### Table of formation energy, density, minimum optical phonon frequency and band gap for crystals that contain selenium

The table lists formation energy, density, minimum optical phonon frequency and band gap for 12 crystals that contain selenium, calculated with LDA in CP2K.

```
crystal              formation energy (eV/atom)  density (g/cm³)  min. optical phonon at Γ (cm⁻¹)  band gap (eV)
K2GaInSe4 (I-42m)                        -0.938            4.731                             69.8          1.827
KInSe2 (I4/mcm)                          -0.920            4.907                             63.1          1.617
CrAgTeSe (R3m)                           -0.134            6.917                             56.0          0.000
Bi2Se3 (R-3m)                            -0.324            7.983                             46.1          0.000
ZnPbSe2 (P3m1)                           -0.415            6.381                             20.9          0.302
Hg4Se3S (Cm)                             -0.210            8.154                             19.1          0.000
Ga2SeS (P-3m1)                           -0.658            4.683                             16.6          1.126
Pb2SeS (P3m1)                            -0.398            6.889                             15.7          0.849
GePb2Se3 (P-3m1)                         -0.399            8.031                            -32.5          0.000
TiSnSe2S2 (C2/m)                         -0.802            5.021                            -37.6          0.000
SnPb3Te3Se (P4/mmm)                      -0.359            8.202                            -38.8          0.000
Ga2Se3 (R-3m)                            -0.453            6.104                            -89.8          0.000
```

The largest value of density is found for SnPb3Te3Se, the smallest for Ga2SeS. The two values are 8.202 g/cm³ and 4.683 g/cm³. In general, where the formation energy is higher, the density is higher too. Compare CrAgTeSe (formation energy -0.134 eV/atom, density 6.917 g/cm³) with SnPb3Te3Se (formation energy -0.359 eV/atom, density 8.202 g/cm³). Here the crystal with the higher formation energy has the lower density. Ga2SeS and KInSe2 also run counter to the tendency. Of the two, Ga2SeS has the higher formation energy (-0.658 eV/atom versus -0.920 eV/atom), while its density is lower (4.683 g/cm³ versus 4.907 g/cm³). Splitting the table into the 3 crystals that contain gallium and the remainder gives mean densities of 5.173 g/cm³ and 6.943 g/cm³, respectively. With LDA, calculated volumes usually fall slightly below measured ones, which makes the densities slightly too high. In the table below, imaginary phonon frequencies are listed as negative values. A structure with such modes is not dynamically stable as given.